Calculated values of Fermi velocity, maximum zone-centre phonon frequency without LO shift and density of states near the Fermi level for 15 crystals that contain carbon follow. All runs used PBE in the unnamed plane-wave code.

| crystal | structure | mean Fermi velocity (×10⁵ m/s) | max. phonon at Γ, no LO shift (cm⁻¹) | DOS within 0.2 eV of the Fermi level (states/eV per atom) |
|---|---|---|---|---|
| NiPbC | half-Heusler | 5.239 | 196.9 | 0.59 |
| NiSnC | half-Heusler | 5.140 | 236.9 | 0.46 |
| GePb2C | P-4m2 | 4.378 | 412.6 | 0.34 |
| Ta2SiC | P4/mmm | 6.703 | 482.2 | 0.46 |
| GeSnPbC | Pmm2 | 6.096 | 511.6 | 0.37 |
| Y2CN | R-3m | 3.665 | 527.4 | 0.69 |
| MoC | WC type | 5.514 | 589.0 | 0.22 |
| TaNbC2 | P4/mmm | 8.570 | 598.8 | 0.34 |
| Nb2CN | Pmm2 | 3.612 | 599.9 | 0.55 |
| GeSn2C | Pmm2 | 6.082 | 615.3 | 0.45 |
| ZrNbC2 | P-6m2 | 2.941 | 637.9 | 0.70 |
| Nb2CN | R-3m | 7.211 | 671.5 | 0.31 |
| TaVSiC | R3m | 3.389 | 684.5 | 0.91 |
| TiAlWC | R3m | 3.275 | 693.6 | 0.61 |
| LaC2 | I4/mmm | 7.050 | 1649.2 | 0.35 |

Density of states near the Fermi level and maximum zone-centre phonon frequency without LO shift show no clear relation in this table. Averaged over the 3 crystals that contain lead, the maximum zone-centre phonon frequency without LO shift is 373.7 cm⁻¹. The remaining crystals average 665.5 cm⁻¹. The highest maximum zone-centre phonon frequency without LO shift belongs to LaC2, the lowest to NiPbC.